Poisson's ratio, Debye temperature, entropy at 298 K and density calculated for crystals of three elements

Using VASP, the Poisson's ratio, Debye temperature, entropy at 298 K and density of the 8 crystals of three elements collected in this table were computed with PBEsol.

| crystal | Poisson's ratio | elastic Debye temperature (K) | entropy at 298 K (J/(K·mol of atoms)) | density (g/cm³) |
|---|---|---|---|---|
| TiTa3C4 (Pm-3m) | 0.215 | 646.64 | 17.97 | 12.351 |
| Al8RuOs3 (Immm) | 0.204 | 553.28 | 22.73 | 8.928 |
| NbPtSi (Pnma) | 0.324 | 383.40 | 29.93 | 11.689 |
| In3P2N (P3m1) | 0.323 | 287.86 | 30.64 | 5.312 |
| TaSiBi (P4/nmm) | 0.236 | 321.69 | 32.97 | 12.075 |
| RbLaS2 (R-3m) | 0.261 | 255.80 | 37.75 | 4.029 |
| GaAgSe2 (I-42d) | 0.361 | 208.78 | 40.71 | 5.733 |
| RbKBr2 (P4/mmm) | 0.283 | 152.62 | 51.57 | 3.118 |

Crystals with a higher Debye temperature tend to have a higher density as well. This does not hold for Al8RuOs3 compared with TaSiBi. With a higher Debye temperature, 553.28 K versus 321.69 K, Al8RuOs3 nonetheless has a lower density, 8.928 g/cm³ versus 12.075 g/cm³. With 12.351 g/cm³, TiTa3C4 shows the highest density in the table, while the lowest density, 3.118 g/cm³, belongs to RbKBr2.